Data on crystals that contain tantalum: density, refractive index and volume per atom

Listed here are 6 crystals that contain tantalum with their density, refractive index and volume per atom, all calculated with LDA using Quantum ESPRESSO 7.5.

\begin{tabular}{lrrr}
\hline
crystal & density (g/cm³) & long-wavelength refractive index & volume per atom (Å³) \\
\hline
Li2TaNbO6 (R3) & 6.279 & 2.330 & 10.1 \\
RbTaO3 (cubic perovskite) & 8.194 & 2.397 & 12.7 \\
CsTaO3 (cubic perovskite) & 8.965 & 2.524 & 13.4 \\
K2TaNbO6 (Fm-3m) & 6.015 & 2.427 & 12.4 \\
KTaO3 (cubic perovskite) & 7.195 & 2.339 & 12.4 \\
LiTaO3 (R3c) & 7.709 & 2.278 & 10.2 \\
\hline
\end{tabular}

The volumes per atom and refractive indices broadly rise together: crystals with a larger volume per atom mostly show a higher refractive index. The tendency does not hold for RbTaO3 and K2TaNbO6. Here the crystal with the larger volume per atom, RbTaO3 (12.7 Å³ against 12.4 Å³), has the lower refractive index (2.397 against 2.427). Of the crystals listed, CsTaO3 has the highest refractive index (2.524) and LiTaO3 the lowest refractive index (2.278). The series KTaO3 2.339, RbTaO3 2.397, CsTaO3 2.524, in which one element moves down its group, shows a refractive index that rises at every step.